**Density of states near the Fermi level and mean nearest-neighbour distance for films with (0001) faces**

I computed density of states near the Fermi level and mean nearest-neighbour distance for 12 films with (0001) faces with PBEsol, using GPAW. The results are in the table.

```
crystal       crystal structure                     film  DOS within 0.2 eV of the Fermi level (states/eV per atom)  mean nearest-neighbour distance (Å)
TaCo3(0001)                R-3m                   10.3 Å                                                      1.529                                 2.47
Mn3Sn(0001)            P6_3/mmc                    4.2 Å                                                      1.357                                 2.51
Co3Pd2(0001)                  –  10 Å, Pd at the surface                                                      1.065                                 2.45
NbMo3(0001)                R-3m                    3.7 Å                                                      0.976                                 2.45
VSi2(0001)               P6_222                    8.4 Å                                                      0.966                                 2.47
Ti(0001)                 P6/mmm                   12.1 Å                                                      0.958                                 2.63
BaSn3(0001)                   –   8 Å, Sn at the surface                                                      0.650                                 3.18
Ge(0001)               P6_3/mmc                   17.4 Å                                                      0.377                                 2.87
Cu(0001)                    hcp                    8.3 Å                                                      0.361                                 2.52
Ag(0001)                    hcp                   18.8 Å                                                      0.289                                 2.85
Ga3Pt2(0001)              P-3m1                   15.6 Å                                                      0.213                                 2.56
SbAs(0001)                    –   7 Å, As at the surface                                                      0.183                                 2.80
```

Of all entries, TaCo3(0001) has the highest density of states near the Fermi level (1.529 states/eV per atom) and SbAs(0001) the lowest (0.183 states/eV per atom). Where the mean nearest-neighbour distance is larger, the density of states near the Fermi level is mostly lower. BaSn3(0001) and Ga3Pt2(0001) go against this. BaSn3(0001) has the larger mean nearest-neighbour distance (3.18 Å against 2.56 Å), yet its density of states near the Fermi level is higher: 0.650 states/eV per atom against 0.213 states/eV per atom. I also find TaCo3(0001) and Co3Pd2(0001) out of line. With 2.47 Å for TaCo3(0001) and 2.45 Å for Co3Pd2(0001), TaCo3(0001) has the larger mean nearest-neighbour distance. Its density of states near the Fermi level, 1.529 states/eV per atom, is still higher than that of Co3Pd2(0001), 1.065 states/eV per atom. For TaCo3(0001) and NbMo3(0001) the mean nearest-neighbour distance is almost equal (2.47 Å, 2.45 Å). Their densities of states near the Fermi level differ clearly, 1.529 states/eV per atom and 0.976 states/eV per atom.